### Lattice parameter b, minimum direct gap, formation energy and mean nearest-neighbour distance of crystals of space group P2_1/m

Calculations with PBE in CP2K give the lattice parameter b, minimum direct gap, formation energy and mean nearest-neighbour distance for the 9 crystals of space group P2_1/m in the table below.

| crystal | b (Å) | minimum direct gap (eV) | formation energy (eV/atom) | mean nearest-neighbour distance (Å) |
|---|---|---|---|---|
| ZrTiS4 | 3.728 | 0.6 | −1.379 | 2.495 |
| Si3Ge | 3.898 | 0.4 | 0.029 | 2.381 |
| HfGeO4 | 3.710 | 3.3 | −2.462 | 1.876 |
| ZrTiSe4 | 3.871 | 0.3 | −1.131 | 2.639 |
| HfTiS4 | 3.684 | 0.8 | −1.408 | 2.487 |
| TaNbS5 | 4.554 | 0.9 | −0.766 | 2.265 |
| ZrSiO4 | 3.639 | 4.1 | −2.898 | 1.750 |
| YGa2N3 | 3.212 | 1.1 | −0.599 | 2.005 |
| Hf2GeN4 | 3.384 | 1.5 | −1.100 | 1.956 |

If we compare two crystals, the one with the larger minimum direct gap will in most cases have the smaller mean nearest-neighbour distance. One exception: ZrTiS4 has a larger minimum direct gap than Si3Ge (0.6 eV against 0.4 eV), while its mean nearest-neighbour distance is larger (2.495 Å against 2.381 Å).